### Mean nearest-neighbour distance and minimum direct gap of crystals of space group Cm

This table reports calculated mean nearest-neighbour distance and minimum direct gap for 10 crystals of space group Cm. The calculations were made with rSCAN in VASP.

```
crystal       mean nearest-neighbour distance (Å)  minimum direct gap (eV)
AlBN2                                       1.660                      5.1
Ta3VN4O4                                    1.892                      1.6
Mg2In2CdSiO8                                1.924                      2.0
Ga4As3P                                     2.407                      1.2
Al4As3P                                     2.414                      2.1
AlGaIn3As3P2                                2.474                      0.9
In4AsP3                                     2.565                      0.8
In2AsP                                      2.578                      0.5
ZrHfPb2Se6                                  2.594                      1.6
In4As3P                                     2.601                      0.3
```

A larger mean nearest-neighbour distance usually goes with a smaller minimum direct gap in this table. Compared with Ta3VN4O4, Al4As3P has a larger mean nearest-neighbour distance, 2.414 Å against 1.892 Å. Its minimum direct gap, however, is larger: 2.1 eV for Al4As3P and 1.6 eV for Ta3VN4O4. ZrHfPb2Se6 and AlGaIn3As3P2 form another exception. In my results the mean nearest-neighbour distance of ZrHfPb2Se6 is 2.594 Å and that of AlGaIn3As3P2 is 2.474 Å, making it the larger mean nearest-neighbour distance of the two. The minimum direct gap of ZrHfPb2Se6, however, is 1.6 eV, which is larger than the 0.9 eV found for AlGaIn3As3P2. For Al4As3P 2.414 Å, Ga4As3P 2.407 Å, In4As3P 2.601 Å, which varies only one element down a group of the periodic table, the mean nearest-neighbour distance changes direction along the way. In4As3P has the largest mean nearest-neighbour distance in the table, at 2.601 Å, while AlBN2 has the smallest, at 1.660 Å.